Table 1 lists the substitution energy and distance to the site's neighbours of 9 point defects in crystals that contain selenium, calculated at the PBEsol level with GPAW.

| crystal | crystal structure | defect | substitution energy (eV) | mean distance to neighbours (Å) |
|---|---|---|---|---|
| Ge2SnTe2Se | P3m1 | As-doped, cell of 24 atoms | 0.8 | 2.83 |
| Zn3SeS2 | P3m1 | As-doped, cell of 24 atoms | 1.9 | 2.39 |
| Cu2ZnSnSe4 | I-4 | Al-doped, cell of 32 atoms | -1.1 | 2.42 |
| NbSeS | – | Bi-doped, sheet, cell of 36 atoms | 1.3 | 3.05 |
| AlGaAg2Se4 | I-4 | Ge-doped, cell of 32 atoms | 1.5 | 2.53 |
| ZnCd5Se6 | R3 | Al-doped, cell of 24 atoms | 0.5 | 2.45 |
| TiSeS | – | Te-doped, sheet, cell of 36 atoms | 1.1 | 2.74 |
| Hf3Se5S | – | As-doped, sheet, cell of 36 atoms | 2.4 | 2.62 |
| GaCuSe2 | I-42d | Pb-doped, cell of 32 atoms | 1.8 | 2.85 |

At 3.05 Å, the distance to the site's neighbours of Bi-doped NbSeS is the largest in the table. That of As-doped Zn3SeS2, 2.39 Å, is the smallest. The distance to the site's neighbours and the substitution energy do not appear to be related in any systematic way here. For the 3 entries that contain zinc, the mean distance to the site's neighbours is 2.42 Å, against 2.77 Å for the others. All defects considered are neutral. Their energies are given for atoms exchanged with the pure elements.